### The minimum direct gaps of crystals of three elements

For 8 crystals of three elements, we collect here the minimum direct gaps as calculated with PBE+D3 using Quantum ESPRESSO 7.5. All calculations start from structures that had already been relaxed with r2SCAN+D3(BJ). The mean atomic mass is included for reference. It follows from the formula and is not an outcome of the calculations.

```
crystal	minimum direct gap (eV)	mean atomic mass (u)
AlB7N8 (P-6m2)	2.69	13.42
MgSnO2 (P4/nmm)	1.75	43.75
MgSnO2 (P2_1/m)	2.35	43.75
ZnSnO2 (P4/nmm)	1.45	54.02
ZnSn5O6 (Pmm2)	1.43	62.91
CdGeBr6 (R3)	1.51	83.06
Bi2Sb4Te9 (P-3m1)	0.22	136.89
Bi2Te2Se (R-3m)	0.29	150.43
```

The minimum direct gap spans from 0.22 eV for Bi2Sb4Te9 up to 2.69 eV for AlB7N8. Looking down the table, the crystals with a larger minimum direct gap mostly show a lower mean atomic mass. CdGeBr6 does not fit this tendency: its minimum direct gap is larger than that of ZnSnO2 (1.51 eV against 1.45 eV), yet its mean atomic mass is higher (83.06 u against 54.02 u).